Films that contain nitrogen: surface energy and mean nearest-neighbour distance

This table holds 12 films that contain nitrogen. The surface energy and mean nearest-neighbour distance shown for each were calculated with PBEsol in VASP 6.6.1.

| crystal | crystal structure | film | surface energy (J/m²) | mean nearest-neighbour distance (Å) |
|---|---|---|---|---|
| ZnSiN2(100) | Pna2_1 | 13.1 Å | 2.091 | 1.775 |
| Ti2CN(010) | Pmmn | 4.2 Å | 1.815 | 2.055 |
| Zr2HfN3(001) | Immm | 19.3 Å | 2.826 | 2.216 |
| MgAgN(010) | Pnma | 5.4 Å | 1.266 | 2.157 |
| Sc2AlIn3N6(010) | C2/m | 9.6 Å | 1.918 | 2.123 |
| ScN(110) | rock salt | 15.8 Å | 2.902 | 2.154 |
| InN(10-10) | wurtzite | 12.2 Å | 1.360 | 2.110 |
| NbN(10-10) | NiAs type | 7.7 Å | 2.517 | 2.137 |
| AlB2PN2(100) | Imm2 | 8.0 Å | 0.755 | 1.655 |
| ZrNb2CN2(010) | Immm | 9.0 Å | 1.502 | 2.174 |
| TaNb4N5(001) | I4/m | 8.7 Å | 1.392 | 2.135 |
| Ti2NCl(10-10) | P-3m1 | 5.3 Å | 0.484 | 2.212 |

The surface energy and mean nearest-neighbour distance columns show no clear relation to each other. No crystal in the table has a surface energy above that of ScN(110) (2.902 J/m²) or below that of Ti2NCl(10-10) (0.484 J/m²).